**How films with (100) faces that contain zinc compare in density of states near the Fermi level, mean nearest-neighbour distance, surface energy and work function**

Each of the 6 films with (100) faces that contain zinc in this table comes with its density of states near the Fermi level, mean nearest-neighbour distance, surface energy and work function, as calculated with PBE in VASP.

<table>
<tr><th>crystal</th><th>crystal structure</th><th>film</th><th>DOS within 0.2 eV of the Fermi level (states/eV per atom)</th><th>mean nearest-neighbour distance (Å)</th><th>surface energy (J/m²)</th><th>work function (eV)</th></tr>
<tr><td>Mg4ZnPd(100)</td><td>C2/m</td><td>20.1 Å</td><td>0.35</td><td>2.767</td><td>0.74</td><td>3.21</td></tr>
<tr><td>Zr2Zn(100)</td><td>I4/mmm</td><td>6.6 Å</td><td>1.49</td><td>2.918</td><td>1.68</td><td>3.77</td></tr>
<tr><td>CaZn2Si2(100)</td><td>Imm2</td><td>6.1 Å</td><td>0.38</td><td>2.611</td><td>0.82</td><td>3.83</td></tr>
<tr><td>Zn2Al5(100)</td><td>C2/m</td><td>9.4 Å</td><td>0.43</td><td>2.738</td><td>0.80</td><td>3.98</td></tr>
<tr><td>ZnAl4Cu(100)</td><td>I422</td><td>12.4 Å</td><td>0.40</td><td>2.542</td><td>0.99</td><td>4.32</td></tr>
<tr><td>ZnAuGe2(100)</td><td>Pmn2_1</td><td>8.0 Å</td><td>0.34</td><td>2.585</td><td>0.34</td><td>4.55</td></tr>
</table>

No crystal in the table exceeds the work function of ZnAuGe2(100), at 4.55 eV, and none falls below that of Mg4ZnPd(100), at 3.21 eV. A larger mean nearest-neighbour distance mostly comes with a smaller work function. Zr2Zn(100) and Mg4ZnPd(100) go against this trend. Zr2Zn(100) has the larger mean nearest-neighbour distance (2.918 Å against 2.767 Å), yet its work function is larger, at 3.77 eV against 3.21 eV.